# Data brief on crystals of space group P3m1: densities of states near the Fermi level

For 11 crystals of space group P3m1, I give the densities of states near the Fermi level below. These are calculated values, obtained with PBE as implemented in SIESTA. The crystal structures were relaxed beforehand with PBEsol. Unlike the other columns, the mean atomic mass follows from the formula alone. A calculation like this cannot tell me whether all of these crystals can be made. Some of them are known only on paper.

<table>
<tr><th>crystal</th><th>DOS within 0.2 eV of the Fermi level (states/eV per atom)</th><th>mean atomic mass (u)</th></tr>
<tr><td>AlCoAg</td><td>0.75</td><td>64.59</td></tr>
<tr><td>Al3CuIr</td><td>0.20</td><td>67.34</td></tr>
<tr><td>Ga2SbP</td><td>0.04</td><td>73.05</td></tr>
<tr><td>Fe3CoPd2</td><td>1.03</td><td>73.22</td></tr>
<tr><td>GaInSbP</td><td>0.15</td><td>84.32</td></tr>
<tr><td>Co2NiIr</td><td>1.26</td><td>92.19</td></tr>
<tr><td>WMoB</td><td>0.40</td><td>96.87</td></tr>
<tr><td>InCuAgPd3</td><td>0.35</td><td>100.92</td></tr>
<tr><td>Al2Cu2Ag2Au3</td><td>0.28</td><td>109.75</td></tr>
<tr><td>InAgAuPd</td><td>0.29</td><td>131.52</td></tr>
<tr><td>GaInBi2</td><td>0.07</td><td>150.63</td></tr>
</table>

Of all entries, Co2NiIr shows the highest density of states near the Fermi level, 1.26 states/eV per atom. At the other end is Ga2SbP, with 0.04 states/eV per atom. Across this table, knowing the density of states near the Fermi level says little about the mean atomic mass. The 3 crystals that contain cobalt have a mean density of states near the Fermi level of 1.01 states/eV per atom. The others average 0.22 states/eV per atom.